Calculations with PBEsol+D3(BJ) in GPAW provide the volume per atom, band gap, lattice parameter b and lattice parameter c of the 6 crystals of space group Amm2 gathered in the table below.

| crystal | volume per atom (Å³) | band gap (eV) | b (Å) | c (Å) |
|---|---|---|---|---|
| Al4P3N | 17.157 | 0.0 | 7.35 | 10.282 |
| Al4AsP3 | 20.605 | 1.1 | 7.76 | 10.962 |
| Al2Ga2AsP3 | 20.633 | 1.2 | 7.76 | 10.955 |
| Ga4SbAsP2 | 22.439 | 0.2 | 7.98 | 11.286 |
| Al4SbAsP2 | 22.491 | 0.3 | 7.99 | 11.288 |
| Al2In2SbP3 | 24.101 | 0.7 | 8.15 | 11.556 |

Among these crystals the volume per atom is largest for Al2In2SbP3, at 24.101 Å³, and smallest for Al4P3N, at 17.157 Å³. The lattice parameter b and the volume per atom tend to go together: where the lattice parameter b is larger, the volume per atom is mostly larger as well.